# Calculated maximum zone-centre phonon frequency without LO shift and density of states near the Fermi level for crystals that contain tin

Calculated with rev-vdW-DF2 in VASP, the maximum zone-centre phonon frequency without LO shift and density of states near the Fermi level of 6 crystals that contain tin are collected in the table below. The mean atomic mass comes from the chemical formula, not from the calculations.

| crystal | max. phonon at Γ, no LO shift (cm⁻¹) | mean atomic mass (u) | DOS within 0.2 eV of the Fermi level (states/eV per atom) |
|---|---|---|---|
| CdSnBiSb (Pmm2) | 113.66 | 140.47 | 0.460 |
| SnPbNF (Pmm2) | 467.47 | 89.73 | 0.211 |
| PtSiSnC (R3m) | 754.15 | 88.47 | 0.314 |
| CuPd2Sn (P4/mmm) | 199.41 | 98.77 | 0.411 |
| SnS (P6_3mc) | 260.71 | 75.38 | 0.077 |
| ZnSnTe2 (P4mm) | 162.26 | 109.82 | 0.406 |

The highest density of states near the Fermi level in the table belongs to CdSnBiSb, at 0.460 states/eV per atom, and the lowest to SnS, at 0.077 states/eV per atom. The mean atomic mass and the density of states near the Fermi level mostly rise together across the table. Compare SnPbNF with PtSiSnC: the mean atomic mass is 89.73 u against 88.47 u, while the density of states near the Fermi level is 0.211 states/eV per atom against 0.314 states/eV per atom, so SnPbNF has the lower density of states near the Fermi level despite the higher mean atomic mass.